The table below lists band gap, surface energy and mean nearest-neighbour distance for 6 films with (110) faces that contain nitrogen. All values were calculated with LDA in Quantum ESPRESSO.

```
crystal         crystal structure    film  band gap (eV)  surface energy (J/m²)  mean nearest-neighbour distance (Å)
Sc3AlInN5(110)               I4mm   8.8 Å           0.93                  1.184                                2.096
ScAlN2(110)                P4/mmm  12.8 Å           1.11                  1.265                                2.071
Sc2InN3(110)               I4/mmm   6.7 Å           1.36                  1.271                                2.181
ZrTi4N5(110)               I4/mmm   6.4 Å           0.00                  1.584                                2.037
HfTiN2(110)                P4/mmm   6.5 Å           0.00                  1.782                                2.100
HfN(110)                rock salt   9.5 Å           0.00                  3.204                                2.167
```

Crystals with a higher surface energy mostly have a smaller band gap. It is a tendency, not a strict rule. Sc2InN3(110) and Sc3AlInN5(110) go against this. Sc2InN3(110) has the higher surface energy, 1.271 J/m² against 1.184 J/m². Yet its band gap is larger, 1.36 eV against 0.93 eV.